The elastic constants C33 of crystals that contain copper from calculation

The calculations used MACE-MPA-0+D3(BJ) as implemented in MACE 0.3.16. They were carried out for 15 crystals that contain copper. The table gives the resulting elastic constants C33. The mean atomic mass depends only on the formula. It is not an output of the calculations.

| crystal | structure | C33 (GPa) | mean atomic mass (u) |
|---|---|---|---|
| AlGaCu2O4 | P-3m1 | 485 | 35.97 |
| ScGaCu2O4 | P-3m1 | 368 | 38.22 |
| GaInCu2O4 | P-3m1 | 360 | 46.95 |
| Ti2AlCuO6 | R3 | 287 | 28.23 |
| NbCuS3 | R3c | 112 | 50.53 |
| Cu2Bi2SeSO2 | P4mm | 109 | 86.01 |
| In2CuAgS4 | P-4m2 | 79 | 66.16 |
| Al2CuAgSe4 | I-4 | 77 | 67.66 |
| Cu2HgSiSe4 | I-4 | 76 | 83.96 |
| CuAgCl2 | P4/mmm | 68 | 60.58 |
| AlCd2CuTe4 | I-42m | 60 | 103.22 |
| CdCu2GeTe4 | I-4 | 60 | 102.82 |
| NbCu3Te3Se | R3m | 58 | 93.16 |
| CaCu2GeTe4 | I-4 | 46 | 93.77 |
| Cu2ICl | P4mm | 33 | 72.36 |

Sorted by elastic constant C33, the table starts with Cu2ICl at 33 GPa. It ends with AlGaCu2O4 at 485 GPa. Crystals with a higher mean atomic mass mostly have a lower elastic constant C33. An exception appears with Cu2Bi2SeSO2 and CuAgCl2. With 86.01 u, Cu2Bi2SeSO2 has the higher mean atomic mass, while CuAgCl2 has 60.58 u. The elastic constant C33 of Cu2Bi2SeSO2, 109 GPa, is higher than the 68 GPa of CuAgCl2. Taken together, the 3 crystals that contain gallium average 404 GPa in elastic constant C33. The remaining crystals average 89 GPa.